Table of outward shift of the neighbours and maximum shift of a host atom for point defects in crystals that contain germanium

The table below lists the outward shift of the neighbours and maximum shift of a host atom of 15 point defects in crystals that contain germanium, calculated with rigid-ion Morse in LAMMPS.

```
crystal	crystal structure	defect	mean outward shift of neighbours (Å)	max. shift of a host atom (Å)
Zr2SiGeO8	P-4m2	Ge-on-Zr antisite, cell of 24 atoms	-0.244	0.25
ZrGeO4	I4_1/a	Ge-on-Zr antisite, cell of 24 atoms	-0.039	0.17
Mg2GeSnO6	R3	Sn-on-Ge antisite, cell of 40 atoms	0.115	0.15
GeSn3O8	P2/m	Sn-on-Ge antisite, cell of 48 atoms	0.109	0.13
Zn2GeSnO6	R3	Sn-on-Ge antisite, cell of 40 atoms	0.105	0.12
GeSnO4	Pmn2_1	Sn-on-Ge antisite, cell of 24 atoms	0.096	0.12
SiGeSn2O8	Pmmm	Ge-on-Sn antisite (site 2 of 2), cell of 24 atoms	-0.097	0.12
Ge3SnO8	Cmmm	Sn-on-Ge antisite (site 1 of 2), cell of 24 atoms	0.094	0.11
SiGe3O8	P2	Si-on-Ge antisite (site 3 of 3), cell of 24 atoms	-0.034	0.07
Mg2SiGeO6	R3	Ge-on-Si antisite, cell of 40 atoms	0.041	0.07
SiGe2SnO8	C2/m	Si-on-Ge antisite, cell of 36 atoms	-0.041	0.06
Mg2TiGeO6	R3	Ti-on-Ge antisite, cell of 40 atoms	0.045	0.06
TiGeO4	Cmmm	Ge-on-Ti antisite, cell of 24 atoms	-0.038	0.05
Si3GeO8	Cmmm	Si-on-Ge antisite, cell of 48 atoms	-0.041	0.04
SiGeO4	Cmmm	Ge-on-Si antisite, cell of 24 atoms	0.036	0.04
```

In this set of crystals, outward shift of the neighbours and maximum shift of a host atom do not appear to be related in any clear way.